# Computed Young's modulus, elastic constant C13 and transverse speed of sound for crystals of space group R32 that contain oxygen

The table lists the Young's modulus, elastic constant C13 and transverse speed of sound of 9 crystals of space group R32 that contain oxygen, all calculated with MACE-MPA-0 in MACE 0.3.16.

```
crystal    Young's modulus (GPa)  C13 (GPa)  transverse speed of sound (km/s)
PbGeO3                      99.7       90.8                               2.1
Sc2PbB2O7                   47.2       53.8                               2.2
ZrCdO3                      96.2       86.4                               2.4
TiFeO3                      82.2      134.5                               2.5
Sc2AlBiO6                  100.1       81.1                               2.6
CdSnO3                     127.3       90.0                               2.6
LiCuRu2O6                  149.0      142.3                               3.0
LaCr2BO6                   133.7       82.7                               3.1
ZnSiO3                     206.9      102.8                               3.9
```

- Crystals with a higher Young's modulus tend to have a higher transverse speed of sound as well.
- PbGeO3 and TiFeO3 run against this trend: PbGeO3 has the higher Young's modulus (99.7 GPa against 82.2 GPa), yet its transverse speed of sound is lower, 2.1 km/s against 2.5 km/s.
- Of all entries, ZnSiO3 shows the highest transverse speed of sound (3.9 km/s), while PbGeO3 shows the lowest (2.1 km/s).